### Table of work function, density of states near the Fermi level and mean nearest-neighbour distance for single layers

The table below lists the work function, density of states near the Fermi level and mean nearest-neighbour distance of 10 single layers, all calculated with rev-vdW-DF2 in VASP 6.6.1.

| crystal | work function (eV) | DOS within 0.2 eV of the Fermi level (states/eV per atom) | mean nearest-neighbour distance (Å) |
|---|---|---|---|
| VFeBr6 | 6.0 | 1.552 | 2.5143 |
| VWMoS6 | 6.0 | 0.448 | 2.3790 |
| FeCl2 | 5.7 | 0.803 | 2.4498 |
| PdBr2 | 5.6 | 2.105 | 2.6374 |
| FeBr2 | 5.4 | 0.940 | 2.6021 |
| Ti2PTe2 | 5.1 | 0.486 | 2.5945 |
| PtTe | 4.8 | 0.596 | 2.6159 |
| CrCuTe2 | 4.8 | 0.723 | 2.6355 |
| ZnGeSb2 | 4.5 | 0.278 | 2.7679 |
| NbBiCl | 4.1 | 0.563 | 2.7070 |

As a rule of thumb for this table, a larger mean nearest-neighbour distance goes along with a smaller work function, though not in every case. PdBr2 and Ti2PTe2 break the pattern: PdBr2 has the larger mean nearest-neighbour distance of the two (2.6374 Å versus 2.5945 Å), and still its work function (5.6 eV) is larger than that of Ti2PTe2 (5.1 eV). Averaged over the 3 crystals that contain iron, the work function is 5.7 eV, compared with 5.0 eV for the rest.